**Mean nearest-neighbour distance and band gap for a set of crystals that contain oxygen**

For 13 crystals that contain oxygen, the mean nearest-neighbour distance and band gap were calculated with PBEsol using the unnamed code. The values are given below. With PBEsol, calculated band gaps tend to come out smaller than the measured values. Calculations of this type do not establish that the crystals can be made, and a number of them exist only on paper.

\begin{tabular}{lrr}
\hline
crystal & mean nearest-neighbour distance (Å) & band gap (eV) \\
\hline
Li2FeCoO4 (R-3m) & 1.955 & 0.0 \\
Ni3CuO4 (Fmmm) & 1.867 & 0.0 \\
Ca2HfVO6 (P4/mmm) & 2.071 & 0.0 \\
TiNb2RuO8 (C222) & 1.956 & 0.0 \\
Ca3V2O8 (C2/m) & 1.836 & 3.4 \\
GeSnO4 (P6\_3mc) & 1.756 & 2.0 \\
Ti4In2CO (P-3m1) & 2.310 & 0.0 \\
LiInW2O6 (Fm-3m) & 2.119 & 0.0 \\
SiO2 (P6\_322) & 1.613 & 5.5 \\
Na3LiC2O6 (Cm) & 1.611 & 3.9 \\
La3Ti2RuO9 (P4/mmm) & 2.085 & 0.0 \\
Zn2Cd3O5 (R-3m) & 2.229 & 0.0 \\
Ba2IrO4 (I4/mmm) & 2.190 & 0.0 \\
\hline
\end{tabular}

A larger band gap mostly goes together with a smaller mean nearest-neighbour distance in this table. A counterexample is given by Ca3V2O8 and GeSnO4. Although Ca3V2O8 has the larger band gap (3.4 eV against 2.0 eV), a larger mean nearest-neighbour distance is obtained for it (1.836 Å against 1.756 Å). The largest mean nearest-neighbour distance in the table is found for Ti4In2CO (2.310 Å), and the smallest mean nearest-neighbour distance for Na3LiC2O6 (1.611 Å).